Each of the 17 crystals that contain cobalt in this table has its volume per atom, Poisson's ratio and Debye temperature given, calculated with MEAM in LAMMPS 22 Jul 2025.

| crystal | volume per atom (Å³) | Poisson's ratio | elastic Debye temperature (K) |
|---|---|---|---|
| Al2CoNi (P2_1) | 12.464 | 0.33 | 440 |
| Fe2CoNi2 (R-3m) | 11.344 | 0.34 | 428 |
| CoNi3 (Cmmm) | 10.977 | 0.30 | 489 |
| FeCoNi2 (Pmm2) | 11.230 | 0.32 | 453 |
| Fe3CoNi2 (P4/mmm) | 11.470 | 0.34 | 418 |
| Mn4FeCo3 (P4/mmm) | 11.525 | 0.39 | 332 |
| MnFe2CoNi8 (Pmm2) | 11.253 | 0.30 | 470 |
| Fe2CoNi5 (Pmmm) | 11.246 | 0.29 | 486 |
| CoNi3 (I4/mmm) | 10.991 | 0.29 | 484 |
| Fe2Co3Ni3 (Pmmm) | 11.270 | 0.31 | 485 |
| MnCoNi6 (Pmm2) | 11.171 | 0.31 | 461 |
| Fe3Co (Fm-3m) | 11.629 | 0.32 | 462 |
| FeCo3 (C2/m) | 11.298 | 0.34 | 444 |
| FeCo8Ni3 (P-31m) | 11.107 | 0.32 | 468 |
| Fe2CoNi (P-6m2) | 11.436 | 0.34 | 431 |
| MnFe2Co2Ni7 (Pmmm) | 11.256 | 0.30 | 469 |
| Co2Cu (CdI2 type) | 11.391 | 0.34 | 419 |

Crystals with a larger volume per atom mostly have a higher Poisson's ratio too. Fe2CoNi2 and Fe3Co are one counterexample. The volume per atom of Fe3Co (11.629 Å³) is larger than that of Fe2CoNi2 (11.344 Å³), but the Poisson's ratio of Fe3Co (0.32) is lower than that of Fe2CoNi2 (0.34).

MnFe2Co2Ni7 and FeCo8Ni3 also break the tendency. MnFe2Co2Ni7 has the larger volume per atom of the two, 11.256 Å³ against 11.107 Å³, while its Poisson's ratio of 0.30 is lower than the 0.32 of FeCo8Ni3. The volume per atom ranges from 10.977 Å³ for CoNi3 (Cmmm) up to 12.464 Å³ for Al2CoNi.